**A table of densities for crystals of three elements**

Here we have calculated the densities for 12 crystals of three elements, using SevenNet-0 as the method and SevenNet as the program, and collected the results in a table. The values of mean atomic mass are not outcomes of the calculations but follow from the formula of each crystal.

| crystal | density (g/cm³) | mean atomic mass (u) |
|---|---|---|
| Ta2VN3 (P-6) | 11.44 | 76 |
| TaCo2N3 (C2/m) | 10.72 | 57 |
| Ru2Pb3O7 (I4/mmm) | 9.33 | 78 |
| Y2Pb2O7 (Fd-3m) | 7.41 | 64 |
| SrPd2Ge2 (I4/mmm) | 7.22 | 89 |
| ScBiO3 (R3m) | 6.66 | 60 |
| La3NbO7 (Cmcm) | 6.15 | 57 |
| TiNbO4 (R-3m) | 5.68 | 34 |
| Sc3Ga2N5 (C2/m) | 5.28 | 34 |
| ScGaO3 (R3c) | 4.92 | 33 |
| Al4CuRh (Cmmm) | 4.59 | 46 |
| ZrSi3O8 (P-4m2) | 2.06 | 25 |

Of all the crystals listed, Ta2VN3 has the highest density (11.44 g/cm³) and ZrSi3O8 the lowest (2.06 g/cm³). The density and the mean atomic mass generally go up together here: where the density is higher, the mean atomic mass is usually higher too. Not every pair follows the trend, however. TaCo2N3 has a higher density than SrPd2Ge2, with 10.72 g/cm³ compared with 7.22 g/cm³, but its mean atomic mass of 57 u is lower than the 89 u of SrPd2Ge2. Why is SrPd2Ge2 less dense than TaCo2N3 even though its atoms are heavier? Density is the mean atomic mass divided by the volume per atom, and each atom of SrPd2Ge2 occupies 20.489 Å³, against 8.799 Å³ in TaCo2N3. The larger volume per atom accounts for the lower density.